Computed values for crystals of the WC type: formation energy, density and lattice parameter a

The table below covers 15 crystals of the WC type. For each one it gives the formation energy, density and lattice parameter a as I computed them with PET-OMat-S in UPET.

```
crystal  formation energy (eV/atom)  density (g/cm³)  a (Å)
TiS                           -1.48             4.45  3.281
AuIr                           0.41            19.97  2.788
AlP                           -0.13             2.86  3.547
AgPt                          -0.05            15.31  2.814
MoC                           -0.21             8.62  2.915
NiPt                          -0.02            15.57  2.709
CrN                           -0.60             6.80  2.678
ZrCu                           0.14             7.15  3.048
CoPd                           0.10            10.27  2.695
TiAu                          -0.17            11.62  2.998
WN                            -0.21            15.85  2.853
MgCd                          -0.07             5.16  3.225
TiIn                          -0.03             6.70  3.097
MgHf                           0.17             7.64  3.041
PtRu                           0.11            16.73  2.762
```

Of all the entries, AlP comes out with the largest lattice parameter a (3.547 Å), while the smallest lattice parameter a belongs to CrN (2.678 Å). The density and the lattice parameter a run against each other fairly well: a higher density mostly means a smaller lattice parameter a, with some exceptions. I'd point to WN and CrN as one exception. The density is 15.85 g/cm³ for WN and 6.80 g/cm³ for CrN, while the lattice parameter a is 2.853 Å for WN and 2.678 Å for CrN, so the lattice parameter a of WN is larger despite its higher density. AuIr and CoPd break the trend as well. AuIr has the higher density of the two (19.97 g/cm³ vs. 10.27 g/cm³), but its lattice parameter a of 2.788 Å is larger than the 2.695 Å I get for CoPd. Averaged over the 3 crystals that contain platinum, the lattice parameter a is 2.762 Å. For the rest it is 3.014 Å.